## Computed change in volume per atom and distance to the site's neighbours, point defects in crystals that contain zinc

The table lists change in volume per atom and distance to the site's neighbours for 15 point defects in crystals that contain zinc, calculated with PBE in VASP 6.6.1.

\begin{tabular}{lrrrr}
\hline
crystal & crystal structure & defect & change in volume (\%) & mean distance to neighbours (Å) \\
\hline
CeZnCuP2 & P3m1 & 25\% Hf & -3.428 & 3.05 \\
RbZn4As3 & P4/mmm & Ca-doped, cell of 32 atoms & -0.677 & 4.03 \\
ZnBeO2 & P3m1 & B-doped, cell of 36 atoms & 0.372 & 1.55 \\
MgZn2Cd2O5 & R3m & Sn-doped, cell of 30 atoms & 0.516 & 2.16 \\
Zn8SeS7 & P3m1 & 12.5\% Li & 0.587 & 2.46 \\
MgZn2O3 & P3m1 & Ga-doped, cell of 36 atoms & 0.603 & 1.92 \\
ZnGa2Te4 & I-4 & Cd-doped, cell of 35 atoms & 0.618 & 2.83 \\
Zn3CdHg2Se6 & Cm & 16.7\% Al & 1.600 & 2.48 \\
ZnCdSnO4 & Pmc2\_1 & 6.25\% N & 1.921 & 2.15 \\
ZnHgSe2 & R3m & Sb-doped, cell of 28 atoms & 1.942 & 2.79 \\
Li2ZnSnO4 & C2/m & 12.5\% Mg & 2.171 & 2.16 \\
ZnHgSeS & R3m & 14.3\% Cl & 2.489 & 2.86 \\
Mg2ZnCu3 & R-3m & In-doped, cell of 24 atoms & 2.735 & 2.61 \\
ZnS & wurtzite & 12.5\% Br, −0.5\% biaxial strain in the (0001) plane & 3.112 & 2.80 \\
Zn7Ag3 & P3m1 & 14.3\% Sn & 10.004 & 3.07 \\
\hline
\end{tabular}

No clear link between the distance to the site's neighbours and the change in volume per atom is visible here. The change in volume per atom spans -3.428 % (CeZnCuP2 with 25% Hf) to 10.004 % (Zn7Ag3 with 14.3% Sn).